Work function and surface energy for a set of films that contain cobalt

The table lists work function and surface energy for 16 films that contain cobalt. All values were calculated with PBEsol in the unnamed code.

| crystal | crystal structure | film | work function (eV) | surface energy (J/m²) |
|---|---|---|---|---|
| CoCuSi2(010) | Pmc2_1 | 16.9 Å | 4.068 | 1.92 |
| ThCo2Sn2(100) | P4/nmm | 6.6 Å | 4.154 | 1.47 |
| CoAg(11-20) | WC type | 8.0 Å | 4.291 | 1.22 |
| Hf2CoCuGe2(11-20) | R3m | 6.2 Å | 4.333 | 2.23 |
| Al4CoIr2(0001) | R-3m | 6.6 Å | 4.399 | 1.67 |
| Al2CoNi(001) | P2_1 | 18.3 Å | 4.535 | 2.73 |
| ZrHfCo4Si4(010) | C2/m | 5.5 Å | 4.601 | 2.87 |
| FeCo2Ni2(100) | C2/m | 10.6 Å | 4.739 | 2.89 |
| Co2NiSi6(11-20) | P-3m1 | 3.8 Å | 4.778 | 1.79 |
| CoCu3(001) | C2/c | 5.3 Å | 4.782 | 2.14 |
| CoPd(11-20) | WC type | 4.0 Å | 4.785 | 2.19 |
| CoPtSi2(100) | Pmn2_1 | 10.3 Å | 4.815 | 2.19 |
| MnFe2Co(110) | P4/mmm | 5.9 Å | 4.840 | 2.98 |
| CoNi2O3(001) | Immm | 8.9 Å | 4.854 | 0.92 |
| FeCo(010) | Imma | 7.9 Å | 4.946 | 2.73 |
| Ga3Co2Ir(110) | P4/mmm | 6.2 Å | 4.980 | 1.66 |

The work function is largest for Ga3Co2Ir(110) and smallest for CoCuSi2(010), at 4.980 eV and 4.068 eV respectively. In this table, work function and surface energy show no clear relation.